# A table of calculated quasiparticle mass enhancement, Sommerfeld coefficient and maximum instantaneous d-shell moment for crystals that contain niobium

For 16 crystals that contain niobium, the quasiparticle mass enhancement, Sommerfeld coefficient and maximum instantaneous d-shell moment were computed at the PBEsol+DMFT level with w2dynamics 1.1.5 on the bands of Quantum ESPRESSO 7.5. The values are given in the table. The crystal structures had been relaxed with r2SCAN before these calculations. DMFT describes the paramagnet at 600 K. The column for mean atomic mass followed from the composition alone and did not depend on the calculations.

| crystal | mass enhancement | Sommerfeld coefficient γ (mJ/(K²·mol of atoms)) | max. instantaneous moment of a d shell (μB) | mean atomic mass (u) |
|---|---|---|---|---|
| TaNbWC3 (P3m1) | 1.0 | 0.99 | 1.655 | 82.3 |
| TaNbN2 (Pmm2) | 1.0 | 0.08 | 1.569 | 75.5 |
| NbO2 (I4_1/amd) | 1.1 | 0.69 | 1.463 | 41.6 |
| YNbN2 (P3m1) | 1.1 | 0.40 | 1.595 | 52.5 |
| Ta5NbC3 (P31m) | 1.0 | 0.57 | 1.679 | 114.9 |
| SrNbO3 (R-3c) | 1.2 | 0.84 | 1.495 | 45.7 |
| Nb6AlSnC2 (Fm-3m) | 1.2 | 4.70 | 1.732 | 72.7 |
| Ta2Nb2CN3 (P3m1) | 1.1 | 1.29 | 1.643 | 75.2 |
| Zr3NbC4 (Cmmm) | 1.0 | 0.55 | 1.639 | 51.8 |
| NbPt2 (I4/mmm) | 1.1 | 1.28 | 1.685 | 161.0 |
| NbNi (Pmma) | 1.3 | 3.46 | 1.758 | 75.8 |
| BaNbO3 (P6_3/mmc) | 1.2 | 0.82 | 1.458 | 55.6 |
| Nb2C (P-31m) | 1.1 | 0.89 | 1.691 | 65.9 |
| NbSiC2 (R3m) | 1.1 | 1.18 | 1.627 | 36.3 |
| Nb2V2N5 (Cm) | 1.4 | 1.32 | 1.732 | 39.7 |
| Nb6AlSb (Pm-3) | 1.1 | 4.70 | 1.742 | 88.3 |

The data showed a general tendency for the maximum instantaneous d-shell moment to be larger where the Sommerfeld coefficient was larger. The comparison of SrNbO3 with Zr3NbC4 ran counter to this: a Sommerfeld coefficient of 0.84 mJ/(K²·mol of atoms) against 0.55 mJ/(K²·mol of atoms) came with a maximum instantaneous d-shell moment of 1.495 μB against 1.639 μB, so the maximum instantaneous d-shell moment of SrNbO3 was smaller. A second deviation was observed for Ta2Nb2CN3, whose Sommerfeld coefficient of 1.29 mJ/(K²·mol of atoms) exceeded the 0.89 mJ/(K²·mol of atoms) of Nb2C, and whose maximum instantaneous d-shell moment of 1.643 μB was nonetheless smaller than that of Nb2C (1.691 μB). Grouping the crystals showed a mean maximum instantaneous d-shell moment of 1.472 μB for the 3 that contain oxygen, against 1.673 μB for all others. The largest maximum instantaneous d-shell moment in the table was found for NbNi, at 1.758 μB, and the smallest for BaNbO3, at 1.458 μB.